### Computed elastic constant C11, mean nearest-neighbour distance and bulk modulus for crystals that contain magnesium

The following table gives calculated values for 11 crystals that contain magnesium. The elastic constant C11, mean nearest-neighbour distance and bulk modulus were computed with MACE-MPA-0, and all runs were performed with MACE.

\begin{tabular}{lrrrr}
\hline
crystal & structure & C11 (GPa) & mean nearest-neighbour distance (Å) & bulk modulus (GPa) \\
\hline
Mg3SeO6 & R-3 & 244 & 1.897 & 133 \\
CaMg4Mn & P-6m2 & 53 & 2.996 & 30 \\
Mg2ZnCuO4 & P4mm & 290 & 2.123 & 160 \\
MgGa4CdO8 & F-43m & 201 & 2.027 & 155 \\
Sr2MgReO6 & Fm-3m & 214 & 2.126 & 126 \\
Mg3Si2GeSb6 & P31m & 43 & 2.652 & 37 \\
Mg2Cd2TeS3 & P3m1 & 62 & 2.547 & 45 \\
MgZn4O8 & F-43m & 72 & 2.030 & 67 \\
Mg2HfTiO6 & P4/mmm & 275 & 2.082 & 184 \\
MgZn5Se6 & R3 & 88 & 2.498 & 54 \\
Mg6Sb3As & R-3m & 62 & 2.760 & 41 \\
\hline
\end{tabular}

- In general, the higher the bulk modulus, the higher the elastic constant C11, with some exceptions.
- One departure from the trend concerns MgGa4CdO8 and Mg3SeO6. With a bulk modulus of 155 GPa, MgGa4CdO8 lies above Mg3SeO6 at 133 GPa, but its elastic constant C11, 201 GPa, is lower than that of Mg3SeO6, 244 GPa.
- The 6 crystals that contain oxygen have a mean bulk modulus of 138 GPa, compared with 41 GPa for the others.

The present calculations do not address whether all of these crystals can be made. Certain of them exist only on paper.